### Computed density and lattice parameter a of crystals with the wurtzite structure

The density and lattice parameter a shown here for 10 crystals with the wurtzite structure come from PET-OMAD-S+D3(BJ) calculations run in UPET. Mean atomic masses in the table follow from the formulas and are not results of the calculations.

| crystal | mean atomic mass (u) | density (g/cm³) | a (Å) |
|---|---|---|---|
| ZnTe | 96.5 | 5.94 | 4.226 |
| InAs | 94.9 | 5.76 | 4.253 |
| AlSb | 74.4 | 4.39 | 4.290 |
| InP | 72.9 | 4.90 | 4.109 |
| ZnSe | 72.2 | 5.53 | 3.933 |
| GaP | 50.3 | 4.28 | 3.798 |
| GeC | 42.3 | 6.02 | 3.200 |
| AlP | 29.0 | 2.41 | 3.829 |
| LiCl | 21.2 | 1.84 | 3.823 |
| SiC | 20.0 | 3.27 | 3.060 |

With 6.02 g/cm³, GeC has the highest density listed, while LiCl has the lowest at 1.84 g/cm³. As a rule, a higher density goes with a higher mean atomic mass in this table, though not in every case. GeC and AlSb go against this tendency. The density of GeC is higher (6.02 g/cm³ against 4.39 g/cm³), but its mean atomic mass is lower (42.3 u against 74.4 u). AlSb has heavier atoms than GeC, yet it is less dense. The reason is the volume per atom, 28.16 Å³ for AlSb against 11.68 Å³ for GeC, since density equals mean atomic mass over volume per atom. The density of ZnTe is 5.94 g/cm³, close to the 6.02 g/cm³ of GeC, yet the mean atomic mass is 96.5 u against 42.3 u.